Table of density, band gap and mean nearest-neighbour distance for crystals of space group P-43m

For 12 crystals of space group P-43m, the density, band gap and mean nearest-neighbour distance were calculated with rSCAN using GPAW. The results are given in the table below. The mean atomic mass was not calculated but followed directly from the formula of each crystal.

| crystal | density (g/cm³) | mean atomic mass (u) | band gap (eV) | mean nearest-neighbour distance (Å) |
|---|---|---|---|---|
| Si3C5 | 3.3 | 18.0 | 1.7 | 1.74 |
| Si5C3 | 2.9 | 22.1 | 0.0 | 1.99 |
| Si4GeC3 | 3.6 | 27.6 | 0.0 | 2.00 |
| Cd4H5F3 | 6.0 | 42.6 | 1.3 | 2.23 |
| Ge7C | 5.5 | 65.1 | 0.0 | 2.23 |
| Be4Te3S | 4.6 | 56.4 | 2.2 | 2.28 |
| TaCu3S4 | 5.0 | 62.5 | 2.1 | 2.32 |
| Al3GaP4 | 2.8 | 34.3 | 2.0 | 2.37 |
| Zn4Se3S | 5.1 | 66.3 | 2.0 | 2.39 |
| TaCu3Se4 | 6.3 | 85.9 | 1.8 | 2.45 |
| NbCu3Se4 | 5.5 | 74.9 | 1.5 | 2.45 |
| Na2Zn3Te4 | 4.6 | 83.6 | 1.4 | 2.78 |

The mean nearest-neighbour distance was largest for Na2Zn3Te4 (2.78 Å) and smallest for Si3C5 (1.74 Å). The mean atomic mass tended to be higher where the mean nearest-neighbour distance was larger, with some exceptions. For Al3GaP4 and Ge7C, the relation was reversed: Al3GaP4 had the larger mean nearest-neighbour distance (2.37 Å, compared with 2.23 Å), yet its mean atomic mass (34.3 u) was lower than that of Ge7C (65.1 u). The crystals Al3GaP4 and Zn4Se3S had nearly the same mean nearest-neighbour distance (2.37 Å and 2.39 Å) but clearly different values of mean atomic mass (34.3 u and 66.3 u).